**Crystals of space group Pnnm: calculated lattice parameter a, lattice parameter b and minimum direct gap**

The table below contains 6 crystals of space group Pnnm, together with their lattice parameter a, lattice parameter b and minimum direct gap as calculated in VASP with r2SCAN+rVV10. The mean atomic mass is not a result of the calculations, but follows directly from the formula.

```
crystal  a (Å)   b (Å)  mean atomic mass (u)  minimum direct gap (eV)
RuSb2     5.97  6.6982                   115                    0.611
FeTe2     5.23  6.2236                   104                    0.854
RuSe2     4.89  5.9740                    86                    1.356
FeSe2     4.77  5.7439                    71                    1.316
FeS2      4.42  5.3879                    40                    1.657
Mg2C3     5.26  6.3751                    17                    2.955
```

The lattice parameter b is largest for RuSb2, at 6.6982 Å, and smallest for FeS2, at 5.3879 Å. If the crystals are arranged by their lattice parameter b, they are at the same time arranged by their lattice parameter a, with no exception.